### Calculated volume per atom and maximum atomic spin moment of crystals of space group Cmcm

Each of the 15 crystals of space group Cmcm in the table was calculated with PBE using VASP 6.6.1, and the columns give their volume per atom and maximum atomic spin moment.

```
crystal      volume per atom (Å³)  max. spin moment of an atom (μB)
Sc2Al3Ni4C3                 12.16                              0.00
Ba4CoPd4Si5                 23.43                              0.00
HfV2Sn3                     20.21                              0.00
V3NiC3                       8.73                              0.00
Cr2W3Si3                    13.72                              0.00
SrNi5As3                    15.26                              0.00
La5Al2Co2Sn                 26.33                              0.00
Cr2PtBC                     10.13                              0.29
HfV2Sb3                     20.15                              0.49
Cr3GeC                      11.41                              1.35
YGa2Fe6Ge4                  14.02                              1.73
Mn5Ga3Pb2                   16.99                              2.96
MnPO4                       11.20                              3.67
Ba2MnOs4Si4                 19.70                              3.84
MnSO4                       12.56                              4.54
```

No clear trend links the maximum atomic spin moment to the volume per atom among the entries listed. The 4 crystals that contain manganese have a mean maximum atomic spin moment of 3.75 μB, compared with 0.35 μB for the rest.

Because PBE usually gives slightly larger volumes than measured, the densities obtained with it are slightly too low. We should keep in mind that such calculations do not show whether every one of these crystals can be made. Some are known only on paper.